For 10 films with (010) faces, the minimum direct gap and ionisation energy were calculated with SCAN using VASP, and the results are gathered in the following table. The calculations start from crystal structures that had already been relaxed with r2SCAN.

| crystal | crystal structure | film | minimum direct gap (eV) | ionisation energy (eV) |
|---|---|---|---|---|
| RbAuI3(010) | C2/m | 11.8 Å | 1.130 | 6.16 |
| In3SbAsP(010) | Cm | 8.7 Å | 1.134 | 5.05 |
| Ge2SiN4(010) | P2_1/m | 7.6 Å | 1.202 | 6.11 |
| B3SbAs2(010) | Imm2 | 15.7 Å | 1.338 | 4.86 |
| AlIn2AsP2(010) | Cm | 8.2 Å | 1.786 | 5.51 |
| ZrSiGe2O8(010) | Cmmm | 9.6 Å | 2.372 | 7.18 |
| TaNbO5(010) | P2_1/m | 9.6 Å | 2.441 | 6.48 |
| V2CdO6(010) | C2/m | 5.4 Å | 2.970 | 7.90 |
| TiO2(010) | Pbcn | 5.6 Å | 3.110 | 7.70 |
| Al2SiGeO7(010) | Cm | 11.8 Å | 3.665 | 7.40 |

There is a general tendency for the minimum direct gap to increase along with the ionisation energy: a higher ionisation energy usually goes together with a larger minimum direct gap. An exception can be seen in RbAuI3(010) compared with B3SbAs2(010), since RbAuI3(010) has a higher ionisation energy (6.16 eV as opposed to 4.86 eV) but a smaller minimum direct gap (1.130 eV as opposed to 1.338 eV).

The largest minimum direct gap in the table is found for Al2SiGeO7(010), namely 3.665 eV, and the smallest for RbAuI3(010), namely 1.130 eV. The 5 crystals that contain oxygen have a mean minimum direct gap of 2.912 eV, while the remaining ones have a mean of 1.318 eV.